# Calculated electron affinity, minimum direct gap and ionisation energy of films that contain scandium

The electron affinity, minimum direct gap and ionisation energy of the 6 films that contain scandium in the following table are calculated values, obtained with optB88-vdW as implemented in SIESTA 5.4.2. The geometries were taken from an earlier relaxation with PBE.

```
crystal        crystal structure   film  electron affinity (eV)  minimum direct gap (eV)  ionisation energy (eV)
ScAuGe(110)         half-Heusler  4.4 Å                     3.7                     0.48                     4.1
ScN(001)               rock salt  4.5 Å                     2.8                     0.55                     3.3
Y2ScInN4(010)                 Cm  8.4 Å                     2.5                     0.84                     3.3
Sc3InN4(010)                C2/m  6.5 Å                     3.2                     0.99                     4.2
ScAlGaN3(010)               Imm2  6.6 Å                     2.8                     1.93                     4.7
LiScS2(11-20)               R-3m  7.4 Å                     3.6                     1.97                     5.6
```

Of all the crystals in the table, LiScS2(11-20) shows the largest minimum direct gap (1.97 eV) and ScAuGe(110) the smallest (0.48 eV). There is a general tendency for the ionisation energy to be higher in crystals whose minimum direct gap is larger. Y2ScInN4(010) and ScAuGe(110) go against this: Y2ScInN4(010) has the larger minimum direct gap of the two (0.84 eV against 0.48 eV), yet its ionisation energy is lower (3.3 eV against 4.1 eV).